**Computed distance to the site's neighbours and change in volume per atom across manganese-doped crystals that contain boron**

We report the distance to the site's neighbours and change in volume per atom of 7 manganese-doped crystals that contain boron. The values were obtained from SevenNet-0 calculations in SevenNet.

```
crystal	crystal structure	defect	mean distance to neighbours (Å)	change in volume (%)
LuNi2B2C	I4/mmm	Mn-doped, cell of 30 atoms	2.0737	0.240
RuB2	Pmmn	Mn-doped, cell of 24 atoms	2.1661	-1.511
VB2	P6/mmm	Mn-doped, cell of 24 atoms	2.2543	-0.713
AlMoB	Cmcm	Mn-doped, cell of 30 atoms	2.2861	-1.305
TiB2	P6/mmm	Mn-doped, cell of 54 atoms	2.3347	-0.914
ThReB4	Cmmm	Mn-doped, cell of 24 atoms	2.4030	-1.445
FeCo3B2	Fmm2	Mn-doped, cell of 36 atoms	2.5021	1.017
```

No consistent trend connects the change in volume per atom with the distance to the site's neighbours in this table.